**Band gap, ionisation energy and electron affinity of sheets that contain tin**

Values of band gap, ionisation energy and electron affinity for 6 sheets that contain tin follow. They were calculated with MS2 in GPAW 26.7.0. Geometries come from a prior relaxation with rev-vdW-DF2.

| crystal | form | band gap (eV) | ionisation energy (eV) | electron affinity (eV) |
|---|---|---|---|---|
| GeSnO2 | single layer | 1.8 | 5.84 | 4.1 |
| GeSnS2 | single layer | 1.0 | 4.87 | 3.9 |
| GeSnSe2 | single layer | 0.8 | 4.82 | 4.0 |
| SnSe | 3 layers | 0.8 | 4.46 | 3.7 |
| GeSnTe2 | single layer | 0.7 | 4.53 | 3.8 |
| Sn2TeSe | single layer | 0.4 | 4.05 | 3.7 |

Crystals with a larger band gap mostly have a higher ionisation energy. Compared with GeSnTe2, SnSe has the larger band gap (0.8 eV against 0.7 eV), yet its ionisation energy of 4.46 eV is lower than the 4.53 eV of GeSnTe2. Of all entries, GeSnO2 has the largest band gap and Sn2TeSe the smallest band gap, at 1.8 eV and 0.4 eV. For the 3 crystals that contain selenium, the band gap averages 0.7 eV. The remaining crystals average 1.2 eV.